**Overview of the calculated mean nearest-neighbour distance and lattice parameter b of crystals of space group P2_1/m**

The table reports mean nearest-neighbour distance and lattice parameter b for 7 crystals of space group P2_1/m. These values were not measured but calculated, with PBE in CP2K.

| crystal | mean nearest-neighbour distance (Å) | b (Å) |
|---|---|---|
| Si2GeSn | 2.46 | 4.13 |
| Ge3C | 2.15 | 3.76 |
| ZrHfS4 | 2.57 | 3.82 |
| PtIrSi2 | 2.42 | 3.58 |
| GeSn2P4 | 2.46 | 4.08 |
| Ti2NiPtSi2 | 2.42 | 3.74 |
| HfPt2Si | 2.47 | 4.27 |

A broad positive relation between mean nearest-neighbour distance and lattice parameter b is seen: the crystals with a larger mean nearest-neighbour distance mostly show a larger lattice parameter b. One deviation is seen for ZrHfS4 compared with Si2GeSn: the mean nearest-neighbour distance is larger for ZrHfS4 (2.57 Å) than for Si2GeSn (2.46 Å), whereas the lattice parameter b of ZrHfS4 (3.82 Å) is smaller than that of Si2GeSn (4.13 Å).